Effective electron mass, minimum direct gap, density and mean nearest-neighbour distance for a set of crystals of three elements

Given below are effective electron mass, minimum direct gap, density and mean nearest-neighbour distance of 8 crystals of three elements, as calculated with PBEsol using VASP.

```json
[
  {"crystal": "CdSe2O5", "structure": "C2/c", "electron mass (mₑ)": 0.807, "minimum direct gap (eV)": 3.29, "density (g/cm³)": 4.85, "mean nearest-neighbour distance (Å)": 1.78},
  {"crystal": "NaLi7O4", "structure": "Cm", "electron mass (mₑ)": 0.644, "minimum direct gap (eV)": 4.27, "density (g/cm³)": 2.10, "mean nearest-neighbour distance (Å)": 1.95},
  {"crystal": "Y2HfO5", "structure": "Cmcm", "electron mass (mₑ)": 0.511, "minimum direct gap (eV)": 4.37, "density (g/cm³)": 5.95, "mean nearest-neighbour distance (Å)": 2.10},
  {"crystal": "MgBrF", "structure": "P6_3/mmc", "electron mass (mₑ)": 0.373, "minimum direct gap (eV)": 3.85, "density (g/cm³)": 2.97, "mean nearest-neighbour distance (Å)": 2.13},
  {"crystal": "HfSi2N4", "structure": "Imma", "electron mass (mₑ)": 0.351, "minimum direct gap (eV)": 0.54, "density (g/cm³)": 6.92, "mean nearest-neighbour distance (Å)": 1.87},
  {"crystal": "Ge3SnSe8", "structure": "P-4", "electron mass (mₑ)": 0.347, "minimum direct gap (eV)": 1.33, "density (g/cm³)": 4.83, "mean nearest-neighbour distance (Å)": 2.39},
  {"crystal": "Tl3AsS3", "structure": "R3m", "electron mass (mₑ)": 0.314, "minimum direct gap (eV)": 0.72, "density (g/cm³)": 7.25, "mean nearest-neighbour distance (Å)": 2.59},
  {"crystal": "YTlTe2", "structure": "I4/mcm", "electron mass (mₑ)": 0.246, "minimum direct gap (eV)": 0.48, "density (g/cm³)": 7.05, "mean nearest-neighbour distance (Å)": 3.12}
]
```

A tendency is seen: as the density rises, the minimum direct gap mostly falls. Against this trend, the minimum direct gap of Y2HfO5 (4.37 eV) is larger than that of MgBrF (3.85 eV), even though the density of Y2HfO5 (5.95 g/cm³) is higher than that of MgBrF (2.97 g/cm³). The density ranges from 2.10 g/cm³ for NaLi7O4 to 7.25 g/cm³ for Tl3AsS3.